Table of mean nearest-neighbour distance and surface energy for films with (001) faces that contain oxygen

Here are 10 films with (001) faces that contain oxygen with their mean nearest-neighbour distance and surface energy. The values come from MACE-MPA-0 calculations run in MACE 0.3.16.

```
crystal	crystal structure	film	mean nearest-neighbour distance (Å)	surface energy (J/m²)
ZrTiO4(001)	P2_1	5.1 Å	1.947	1.87
IrWO4(001)	P2_1/c	7.8 Å	1.928	1.24
Zr3HfO8(001)	Immm	10.4 Å	2.052	0.89
ZnO(001)	rock salt	6.4 Å	2.168	0.70
Sr2PdO3(001)	Immm	6.4 Å	2.227	0.65
NaLaO2(001)	I4_1/amd	5.7 Å	2.371	0.53
BaMoO4(001)	I4_1/a	6.3 Å	1.960	0.38
BaO2(001)	I4/mmm	6.8 Å	1.855	0.37
TiO2(001)	C2/m	12.5 Å	1.869	0.35
SnSO(001)	P2_13	5.7 Å	2.175	0.32
```

The mean nearest-neighbour distance runs from 1.855 Å for BaO2(001) up to 2.371 Å for NaLaO2(001). Surface energy and mean nearest-neighbour distance don't follow each other in any obvious way here.